For 8 crystals that contain nickel, we calculated volume per atom, degree of spin polarisation near the Fermi level and maximum atomic spin moment with PBE as implemented in SIESTA 5.4.2, and the results are collected below. Unlike the other columns, the mean atomic mass needs no calculation, since the formula fixes it. With PBE, volumes usually come out a little too large, so densities come out a little too low.

| crystal | structure | volume per atom (Å³) | mean atomic mass (u) | degree of spin polarisation (%) | max. spin moment of an atom (μB) |
|---|---|---|---|---|---|
| Co2Ni4PdPt | Pmmm | 12.163 | 82 | 79.9 | 1.8 |
| FeNi5 | P-3m1 | 10.987 | 58 | 75.0 | 2.6 |
| NiPt | R-3m | 13.541 | 127 | 69.3 | 0.8 |
| Fe2Ni4PdPt | Pmmm | 12.406 | 81 | 60.6 | 3.0 |
| CoNi2Rh | C2/m | 11.905 | 70 | 57.8 | 1.7 |
| FeNiB | Ima2 | 9.025 | 42 | 48.8 | 2.1 |
| MnFeNi5Pd | P4/mmm | 11.895 | 64 | 45.5 | 3.4 |
| Ca2Ni3O5 | Immm | 11.371 | 34 | 30.4 | 1.3 |

The mean atomic mass and the volume per atom tend to go up together: where the mean atomic mass is higher, the volume per atom is mostly larger as well. The tendency does not hold for Co2Ni4PdPt and Fe2Ni4PdPt. The mean atomic mass is 82 u for Co2Ni4PdPt and 81 u for Fe2Ni4PdPt, while the volume per atom is 12.163 Å³ and 12.406 Å³ respectively, so the volume per atom of Co2Ni4PdPt is smaller.

Taking the 3 crystals that contain platinum on their own gives a mean volume per atom of 12.703 Å³, against 11.037 Å³ for the others. For the volume per atom, the extremes are NiPt (13.541 Å³) and FeNiB (9.025 Å³).